## Poisson's ratio, minimum optical phonon frequency and elastic constant C33 of crystals of space group P-3m1 that contain nitrogen

The table below lists the Poisson's ratio, minimum optical phonon frequency and elastic constant C33 of 15 crystals of space group P-3m1 that contain nitrogen, all calculated with PET-OMat-S in UPET 0.3.1.

```
crystal	Poisson's ratio	min. optical phonon at Γ (cm⁻¹)	C33 (GPa)
Hf8Al4CN3	0.23	34.53	245.1
CrMo3N4	0.24	119.84	682.2
YInN2	0.25	60.47	296.7
ZrCrN2	0.26	151.89	457.2
W3Mo5N8	0.26	56.89	725.4
VWN2	0.23	174.06	787.6
HfCrN2	0.27	143.84	474.2
Hf2Ti4CN	0.34	29.21	194.4
TiCrN2	0.25	97.08	336.5
Hf4Al2CN	0.23	51.38	249.1
TiTaN2	0.27	166.00	549.0
Zr4Al2CN	0.23	66.13	227.0
Ti2TaC2N	0.24	137.07	453.6
Sc5TiN6	0.19	113.66	426.0
Zr2WN3	0.34	113.45	380.9
```

The highest elastic constant C33 belongs to VWN2 (787.6 GPa), the lowest to Hf2Ti4CN (194.4 GPa). There is a rough trend. A higher minimum optical phonon frequency usually comes with a higher elastic constant C33.

This does not hold for Ti2TaC2N and W3Mo5N8, though: the minimum optical phonon frequency of Ti2TaC2N is higher (137.07 cm⁻¹ compared with 56.89 cm⁻¹), yet its elastic constant C33 is lower than that of W3Mo5N8 (453.6 GPa compared with 725.4 GPa). Splitting the table: 3 crystals contain tungsten, and their mean elastic constant C33 is 631.3 GPa, against 382.6 GPa for the remaining ones. With only one element changing down its group, the elastic constant C33 goes up step by step: TiCrN2 336.5 GPa, ZrCrN2 457.2 GPa, HfCrN2 474.2 GPa. Keep in mind that some of these crystals exist only on paper. Calculations of this kind don't show which ones can be made.